# Lattice parameter a and longitudinal speed of sound of crystals with the rock-salt structure from calculation

Below are the calculated lattice parameter a and longitudinal speed of sound of 15 crystals with the rock-salt structure. All values come from MACE-MPA-0 calculations in MACE.

| crystal | a (Å) | longitudinal speed of sound (km/s) |
|---|---|---|
| LaBi | 6.675 | 3.4 |
| SnTe | 6.397 | 3.2 |
| InTe | 6.296 | 2.9 |
| EuSe | 6.122 | 3.6 |
| SnSe | 6.046 | 3.5 |
| ScBi | 6.022 | 3.7 |
| GeTe | 6.009 | 3.9 |
| SnS | 5.859 | 4.2 |
| EuS | 5.857 | 4.1 |
| RbF | 5.720 | 3.3 |
| InP | 5.527 | 4.8 |
| PdS | 5.064 | 4.6 |
| YN | 4.915 | 7.4 |
| HfN | 4.534 | 5.8 |
| AlN | 4.046 | 11.5 |

In general, the longitudinal speed of sound is lower where the lattice parameter a is larger. ScBi and RbF run against this tendency. The lattice parameter a is 6.022 Å for ScBi and 5.720 Å for RbF, but the longitudinal speed of sound of ScBi, 3.7 km/s, is higher than that of RbF, 3.3 km/s. The series SnS 4.2 km/s, SnSe 3.5 km/s, SnTe 3.2 km/s differs in one element only, taken down its group, and the longitudinal speed of sound decreases throughout.